Band gap, effective electron mass and effective hole mass of crystals that contain oxygen

The band gap, effective electron mass and effective hole mass tabulated here were calculated for 10 crystals that contain oxygen. The calculations used PBEsol+D3 and were run in SIESTA.

| crystal | band gap (eV) | electron mass (mₑ) | hole mass (mₑ) |
|---|---|---|---|
| CaCdC2O6 (R-3) | 3.6 | 0.869 | 1.86 |
| SrMgO4 (I422) | 2.4 | 0.840 | 1.38 |
| BaSrO4 (I422) | 2.3 | 0.578 | 1.20 |
| CaSn2O5 (C2/c) | 1.6 | 0.277 | 2.64 |
| KLaSn2O6 (I-42m) | 1.4 | 0.293 | 1.29 |
| MgSn3O4 (I4mm) | 1.2 | 0.273 | 0.74 |
| AlGaAg2O4 (P-6m2) | 1.0 | 0.433 | 1.28 |
| Mg3Zn3SeO5 (R32) | 0.9 | 0.182 | 0.76 |
| Zn4S3O (Cm) | 0.8 | 0.179 | 0.40 |
| MgSn3O4 (Amm2) | 0.7 | 0.289 | 0.87 |

Taken as a whole, the table suggests that a larger effective electron mass usually accompanies a larger band gap. One departure from the trend involves CaSn2O5 and AlGaAg2O4. The band gap is 1.6 eV for CaSn2O5 and 1.0 eV for AlGaAg2O4, whereas the effective electron mass is 0.277 mₑ and 0.433 mₑ respectively, so the effective electron mass of CaSn2O5 is smaller despite its larger band gap. At 3.6 eV, the band gap of CaCdC2O6 exceeds that of every other entry, and at 0.7 eV, the band gap of MgSn3O4 (Amm2) is below all the rest.